**Maximum atomic spin moments of crystals that contain oxygen**

8 crystals that contain oxygen. Columns: maximum atomic spin moments. Values calculated with HSEsol, run in the unnamed plane-wave code. Input structures: relaxed with PBEsol. Note on mean atomic mass: derived from the formula only.

```
crystal      structure  mean atomic mass (u)  max. spin moment of an atom (μB)
ZnFeO2          P4/mmm                 38.31                              3.58
Ba2Mn3As2O2     I4/mmm                 69.04                              3.52
Pr2SeO2          P-3m1                 78.56                              1.89
VSbO4            I-4m2                 39.45                              1.52
CaRuO3            Imma                 37.83                              1.16
RuPbO3          I4/mcm                 71.25                              1.10
LaY2TiO6          P3m1                 46.06                              0.69
Na2IrO3           C2/m                 47.70                              0.46
```

In this set, mean atomic mass does not follow maximum atomic spin moment in any clear way.